**Density and minimum optical phonon frequency of crystals that contain silver**

For 11 crystals that contain silver, density and minimum optical phonon frequency were calculated with r2SCAN, using the unnamed code. The results are collected below.

| crystal | structure | density (g/cm³) | min. optical phonon at Γ (cm⁻¹) |
|---|---|---|---|
| YAg2P2 | I4/mmm | 6.545 | 42.6 |
| Ag3Sn | Pmmn | 9.753 | 61.2 |
| AlAgSiS4 | I-4 | 3.123 | 64.9 |
| Ag2SO4 | Fddd | 5.406 | 29.0 |
| Ag2PbO2 | I4_1/amd | 8.955 | -216.8 |
| CoAgO2 | P6_3/mmc | 7.592 | 38.7 |
| Ag5Sn | C2 | 9.986 | 63.9 |
| GaAg3 | Cu3Au type | 9.650 | 84.7 |
| Ag2GeTe3 | Cmc2_1 | 5.916 | 21.7 |
| GaAgSnS4 | I-4 | 4.148 | 55.0 |
| In4CuAg | I422 | 8.335 | 57.4 |

No crystal in the table exceeds the minimum optical phonon frequency of GaAg3, 84.7 cm⁻¹, and none falls below that of Ag2PbO2, -216.8 cm⁻¹. The table shows no clear relation between density and minimum optical phonon frequency. Crystals that contain oxygen, 3 in number, average -49.7 cm⁻¹ in minimum optical phonon frequency, compared with 56.4 cm⁻¹ for the rest.

In the table, a negative phonon frequency stands for an imaginary one. Such a mode shows that the structure is unstable as given.